# Computed mean nearest-neighbour distance and band gap of single layers

Collected below are the mean nearest-neighbour distance and band gap of 6 single layers, obtained from PBEsol calculations carried out with SIESTA.

| crystal | mean nearest-neighbour distance (Å) | band gap (eV) |
|---|---|---|
| Y2ClF | 2.42 | 0.00 |
| NiPS3 | 2.13 | 0.00 |
| Y4ClF3 | 2.35 | 0.00 |
| Zr2W2TeSeS6 | 2.48 | 0.00 |
| HfTiTe2Se2 | 2.65 | 0.00 |
| Bi2I2BrCl3 | 2.84 | 2.69 |

The table shows a general tendency for the mean nearest-neighbour distance to rise with the band gap, even if individual crystals depart from it. Of the crystals listed, Bi2I2BrCl3 has the largest mean nearest-neighbour distance, at 2.84 Å, and NiPS3 the smallest, at 2.13 Å.